Calculated values of the mean nearest-neighbour distance and surface energy are presented for 9 films with (001) faces. The calculations were carried out with UPET at the PET-OMAD-S level.

\begin{tabular}{lrrrr}
\hline
crystal & crystal structure & film & mean nearest-neighbour distance (Å) & surface energy (J/m²) \\
\hline
Al3Ag(001) & C2/m & 9.6 Å & 2.74 & 0.97 \\
LiAlO2(001) & P4\_12\_12 & 9.4 Å & 1.77 & 1.69 \\
Ta3N5(001) & Cmcm & 5.2 Å & 1.93 & 2.14 \\
ZrPtSi(001) & Pnma & 11.3 Å & 2.55 & 2.37 \\
Ba2RuO4(001) & I4/mmm & 13.3 Å & 2.21 & 0.44 \\
MgWO4(001) & P2/c & 5.0 Å & 1.81 & 0.92 \\
SnF2(001) & P4\_12\_12 & 8.2 Å & 2.08 & 0.11 \\
Ag(001) & fcc & 6.2 Å & 2.84 & 1.17 \\
LaAs(001) & rock salt & 12.4 Å & 2.97 & 0.47 \\
\hline
\end{tabular}

Of the crystals considered, LaAs(001) has the largest mean nearest-neighbour distance, at 2.97 Å, whereas LiAlO2(001) has the smallest, at 1.77 Å. The mean nearest-neighbour distance and the surface energy do not appear to be related in any systematic way here.